Using PBEsol in SIESTA 5.4.2, band gap, effective hole mass and effective electron mass were calculated for 6 crystals that contain indium, and the table gives the results. All structures come from an earlier relaxation with r2SCAN, a different method.

| crystal | structure | band gap (eV) | hole mass (mₑ) | electron mass (mₑ) |
|---|---|---|---|---|
| Sc2In2BN5 | R3m | 0.820 | 0.69 | 0.34 |
| Sc4InN5 | I4/m | 0.861 | 0.42 | 0.52 |
| Sc2AlIn2N5 | R3m | 0.898 | 0.57 | 0.39 |
| Sc3AlInN5 | R3m | 0.794 | 0.59 | 0.45 |
| In12FeOs3 | Amm2 | 0.341 | 0.78 | 0.86 |
| ScInN2 | I4_1/amd | 1.467 | 0.55 | 0.19 |

As a rule, a larger band gap goes with a smaller effective hole mass in this table. Sc2In2BN5 runs against this: its band gap is larger than that of Sc3AlInN5 (0.820 eV against 0.794 eV), yet its effective hole mass, 0.69 mₑ, is larger than the 0.59 mₑ of Sc3AlInN5. Looking at the effective hole mass alone, the range runs from 0.42 mₑ for Sc4InN5 to 0.78 mₑ for In12FeOs3.

As with any calculation of this kind, there is no indication of whether all these crystals can be made. Some exist only on paper.